# Calculated minimum direct gap and volume per atom across crystals that contain phosphorus

We calculated the minimum direct gap and volume per atom of 15 crystals that contain phosphorus. The method was PBEsol+D3(BJ), and the program was VASP 6.6.1. The results fill the table below. The mean atomic mass is simply worked out from the chemical formula, not from the calculations.

```
crystal        structure  minimum direct gap (eV)  mean atomic mass (u)  volume per atom (Å³)
BP           zinc blende                     3.41                 20.89                  11.3
AlP          zinc blende                     3.35                 28.98                  20.0
AlP             wurtzite                     2.41                 28.98                  20.0
GaP          zinc blende                     2.03                 50.35                  19.6
CdP2              Pna2_1                     1.75                 58.12                  22.1
AlGa2P3           P6_3mc                     1.62                 43.23                  19.7
LiBeP             P4/nmm                     1.56                 15.64                  12.1
Al4As3P             Pmm2                     1.24                 45.46                  21.7
Al4As3P             Amm2                     1.24                 45.46                  21.7
MgGeP2             I-42d                     1.22                 39.72                  21.5
InP          zinc blende                     0.72                 72.90                  24.7
Al3B3SbP2N3         P31m                     0.59                 28.26                  12.0
GaBP2              P-4m2                     0.57                 35.62                  15.1
AlBP2              P-4m2                     0.54                 24.93                  15.3
In2AsP               R3m                     0.15                 83.88                  26.0
```

In this set, the minimum direct gap does not track the mean atomic mass. The two seem unrelated. At the top for minimum direct gap stands BP, with 3.41 eV. At the bottom stands In2AsP, with 0.15 eV.